Computed substitution energy and distance to the site's neighbours, lithium-doped crystals

Calculated substitution energy and distance to the site's neighbours for 14 lithium-doped crystals are tabulated here. Method: r2SCAN+rVV10, program: unnamed code.

```
crystal     crystal structure                      defect  substitution energy (eV)  mean distance to neighbours (Å)
HfS2                CdI2 type  Li-doped, cell of 27 atoms                     6.211                            2.605
MoS2                 P6_3/mmc  Li-doped, cell of 24 atoms                     4.608                            2.457
Mg3Sc2Ru               P4/mmm  Li-doped, cell of 54 atoms                    -0.017                            3.124
Cu2ZnSnSe4              I-42m  Li-doped, cell of 32 atoms                    -0.041                            2.449
SrTiO3                 I4/mcm  Li-doped, cell of 40 atoms                    10.787                            2.035
TiN                 rock salt  Li-doped, cell of 32 atoms                     1.491                            2.124
Mg3ZnO4                 Pm-3m  Li-doped, cell of 64 atoms                    -0.053                            2.143
ZnAg2I4                Pmn2_1  Li-doped, cell of 28 atoms                    -0.251                            2.719
Mg3Zn2CdO6               P31m  Li-doped, cell of 36 atoms                     1.196                            1.952
CuSiO3                   Pmma  Li-doped, cell of 40 atoms                    -1.762                            1.909
AuSn                NiAs type  Li-doped, cell of 32 atoms                    -0.461                            2.802
La2MgMnO6                 R-3  Li-doped, cell of 40 atoms                     3.467                            2.022
InGaZnO4                  R3m  Li-doped, cell of 49 atoms                     3.817                            2.037
PtSe2               CdI2 type  Li-doped, cell of 27 atoms                     0.335                            2.608
```

Of all entries, Li-doped Mg3Sc2Ru has the largest distance to the site's neighbours at 3.124 Å, while Li-doped CuSiO3 has the smallest at 1.909 Å. Knowing the distance to the site's neighbours of a crystal here says little about its substitution energy. The mean distance to the site's neighbours is 2.016 Å among the 6 crystals that contain oxygen and 2.611 Å among the rest. All defects are taken as neutral. Energies refer to exchange of atoms with the pure elements.